**Data brief: minimum optical phonon frequency, band gap and maximum zone-centre phonon frequency without LO shift of crystals of space group P4mm that contain oxygen**

Below are minimum optical phonon frequency, band gap and maximum zone-centre phonon frequency without LO shift of 8 crystals of space group P4mm that contain oxygen. None of the values is measured. They were computed in the unnamed code with PBE.

| crystal | min. optical phonon at Γ (cm⁻¹) | band gap (eV) | max. phonon at Γ, no LO shift (cm⁻¹) |
|---|---|---|---|
| HfTi2Ge3O9 | -150 | 1.516 | 921.76 |
| Ba2HfTiO6 | 84 | 2.487 | 730.74 |
| Ba2TiSnO6 | 85 | 2.289 | 698.96 |
| MgCd2SnO4 | -175 | 0.249 | 586.31 |
| Cd2CuSnO4 | -54 | 0.000 | 521.19 |
| AuAsO2 | -35 | 0.000 | 413.10 |
| AuBiO2 | -93 | 0.000 | 359.39 |
| Zr2Ge2SeO | -154 | 0.000 | 323.06 |

Split the table by whether the crystals contain titanium. The 3 that do average 2.097 eV in band gap. The rest average 0.050 eV. The trend is positive. A higher maximum zone-centre phonon frequency without LO shift usually comes with a larger band gap. HfTi2Ge3O9 goes against this trend. Its maximum zone-centre phonon frequency without LO shift is higher than that of Ba2HfTiO6, 921.76 cm⁻¹ against 730.74 cm⁻¹. Yet its band gap is smaller, 1.516 eV against 2.487 eV.

Band gaps calculated with PBE are usually smaller than measured ones. Negative entries in the table mark imaginary phonon frequencies. Such a frequency shows that the structure is not stable in this form.